### Computed density and lattice parameter a for crystals with the zinc-blende structure

For 11 crystals with the zinc-blende structure, we calculated the density and lattice parameter a. The calculations used PET-OMAD-S and were carried out in UPET 0.3.1. Unlike the other columns, the mean atomic mass is not a calculated value. It is read off the formula.

```
crystal  density (g/cm³)   a (Å)  mean atomic mass (u)
LaAs                 4.7  6.7336                106.92
HfGe                 7.7  6.0164                125.56
SiC                  3.2  4.3578                 20.05
InSi                 4.4  6.0096                 71.45
AuBr                 8.1  6.0939                138.44
CsCl                 2.5  7.6879                 84.18
PdTe                 7.3  5.9717                117.01
MoC                  7.2  4.6453                 53.98
MoN                  7.5  4.6009                 54.98
AlP                  2.4  5.4707                 28.98
HgSe                 8.0  6.1331                139.78
```

The density is highest for AuBr (8.1 g/cm³) and lowest for AlP (2.4 g/cm³). There is a clear tendency here. The density is usually higher when the mean atomic mass is higher.

LaAs and MoN break the pattern. The mean atomic mass of LaAs, 106.92 u, is higher than the 54.98 u of MoN. Even so, its density is lower: 4.7 g/cm³ against 7.5 g/cm³. Heavier atoms alone do not make a crystal dense. In LaAs, each atom claims 38.2 Å³, against 12.2 Å³ in MoN. That extra space leaves LaAs with the lower density. Density is mean atomic mass over volume per atom, and here the volume wins.